Crystals of space group Pmm2: calculated longitudinal speed of sound, band gap and lattice parameter c

For 7 crystals of space group Pmm2, the longitudinal speed of sound, band gap and lattice parameter c were calculated with LDA using SIESTA, and the results are collected in the following table.

| crystal | longitudinal speed of sound (km/s) | band gap (eV) | c (Å) |
|---|---|---|---|
| AlGaPN | 7.30 | 0.0 | 4.89 |
| CuAg2Sn | 4.09 | 0.0 | 4.93 |
| AlGaSbP | 5.28 | 0.3 | 5.78 |
| AlGaBiP | 4.29 | 0.0 | 5.90 |
| Mg2ZnHgTe3S | 3.57 | 0.6 | 6.00 |
| Mg3CdTe2SeS | 4.04 | 1.5 | 6.03 |
| Mg3CdTe3Se | 3.78 | 1.7 | 6.26 |

The two ends of the range in longitudinal speed of sound are marked by AlGaPN, with 7.30 km/s, and by Mg2ZnHgTe3S, with 3.57 km/s. The longitudinal speed of sound and the lattice parameter c broadly move in opposite directions. Where the longitudinal speed of sound is higher, the lattice parameter c is usually smaller. The trend does not hold for every pair. For AlGaSbP the longitudinal speed of sound is 5.28 km/s, higher than the 4.09 km/s of CuAg2Sn, but the lattice parameter c of AlGaSbP is 5.78 Å, which is larger than the 4.93 Å found for CuAg2Sn.